# Calculated Poisson's ratio and elastic constant C44 of crystals with the zinc-blende structure

For each of 10 crystals with the zinc-blende structure, Poisson's ratio and elastic constant C44 are given. These were obtained with PBEsol+D3(BJ), run in SIESTA.

```
crystal  Poisson's ratio  C44 (GPa)
GaSb               0.258      41.59
AlSb               0.283      38.20
InSb               0.300      28.03
InP                0.303      42.36
InAs               0.312      35.52
ZnSe               0.355      32.54
MgSe               0.368      22.03
HgTe               0.385      19.78
CdSe               0.400      20.78
HgS                0.409      20.54
```

Where the elastic constant C44 is higher, the Poisson's ratio is usually lower. Compare InP (elastic constant C44 42.36 GPa, Poisson's ratio 0.303) with AlSb (elastic constant C44 38.20 GPa, Poisson's ratio 0.283). InP has the higher elastic constant C44, yet the higher Poisson's ratio. Another exception is given by InAs and InSb. The elastic constant C44 of InAs is higher, at 35.52 GPa against 28.03 GPa, but its Poisson's ratio of 0.312 is higher than that of InSb, which is 0.300. Averaged over the 3 crystals that contain antimony, the Poisson's ratio is 0.280. Over the remaining crystals it is 0.362. No monotonic trend in Poisson's ratio is found down the group: AlSb 0.283, GaSb 0.258, InSb 0.300. HgS has the highest Poisson's ratio in the table, at 0.409. GaSb has the lowest, at 0.258.